## Computed minimum direct gap and effective hole mass of selected crystals of space group Pm

We calculated the minimum direct gap and effective hole mass of 14 crystals of space group Pm with PBE+D3(BJ), using the unnamed code. The results are collected in the table. Mind that the mean atomic mass is not calculated here. It is fixed by the chemical formula.

```
crystal       minimum direct gap (eV)  hole mass (mₑ)  mean atomic mass (u)
GaInSe2                          0.47            0.15                 85.62
In8Se5S3                         0.52            0.18                 88.10
InBi2SbTe4S2                     0.55            0.21                122.91
Bi4SeS5                          0.47            0.29                107.52
Zr4Se3S5                         0.46            0.38                 63.51
Al8Se5S3                         1.20            0.49                 44.18
ZrHfSn2S8                        1.15            0.59                 63.63
Sn4Se7S                          0.57            0.66                 88.31
W2Mo2SeS7                        1.35            0.72                 71.91
WMo3Se2S6                        1.31            0.75                 68.50
W4Te3Se5                         0.88            1.10                126.08
Mo4Te3Se5                        0.86            1.32                 96.79
Ir2Br3Cl3                        1.19            2.61                 91.31
CrWO6                            2.49            3.39                 41.48
```

No crystal in the table exceeds the effective hole mass of CrWO6, which is 3.39 mₑ, and none falls below that of GaInSe2, which is 0.15 mₑ. There is a tendency for the minimum direct gap to be larger when the effective hole mass is larger. The tendency does not hold for Mo4Te3Se5 and Al8Se5S3. With 1.32 mₑ against 0.49 mₑ, Mo4Te3Se5 has the larger effective hole mass, but with 0.86 eV against 1.20 eV, its minimum direct gap is smaller. The mean effective hole mass is 0.47 mₑ for the 9 crystals that contain sulfur and 1.71 mₑ for all others.